### A comparison of density of states near the Fermi level and work function across films that contain titanium

Using BLYP in VASP, I worked out the density of states near the Fermi level and work function for 6 films that contain titanium, and these calculated values make up the table below. The geometries come from an earlier relaxation with PBE.

```json
[
  {"crystal": "Ti2SiGe(110)", "crystal structure": "P2/m", "film": "9.1 Å", "DOS within 0.2 eV of the Fermi level (states/eV per atom)": 0.77, "work function (eV)": 4.158},
  {"crystal": "TiCu(001)", "crystal structure": "P4/nmm", "film": "11.8 Å", "DOS within 0.2 eV of the Fermi level (states/eV per atom)": 1.17, "work function (eV)": 3.807},
  {"crystal": "TiWSi2(010)", "crystal structure": "P-6m2", "film": "7.4 Å", "DOS within 0.2 eV of the Fermi level (states/eV per atom)": 0.84, "work function (eV)": 3.627},
  {"crystal": "Ti2N(001)", "crystal structure": "I4_1/amd", "film": "4.4 Å", "DOS within 0.2 eV of the Fermi level (states/eV per atom)": 0.61, "work function (eV)": 2.993},
  {"crystal": "TiS(11-20)", "crystal structure": "WC type", "film": "4.9 Å", "DOS within 0.2 eV of the Fermi level (states/eV per atom)": 1.06, "work function (eV)": 3.664},
  {"crystal": "TiSi2(001)", "crystal structure": "Fddd", "film": "10.7 Å", "DOS within 0.2 eV of the Fermi level (states/eV per atom)": 0.64, "work function (eV)": 3.357}
]
```

On the whole, crystals with a higher density of states near the Fermi level also have a larger work function, although the pattern is not perfect. One exception concerns TiS(11-20) and Ti2SiGe(110). The density of states near the Fermi level is higher for TiS(11-20) (1.06 states/eV per atom) than for Ti2SiGe(110) (0.77 states/eV per atom), while the work function of TiS(11-20), at 3.664 eV, is smaller than that of Ti2SiGe(110), at 4.158 eV.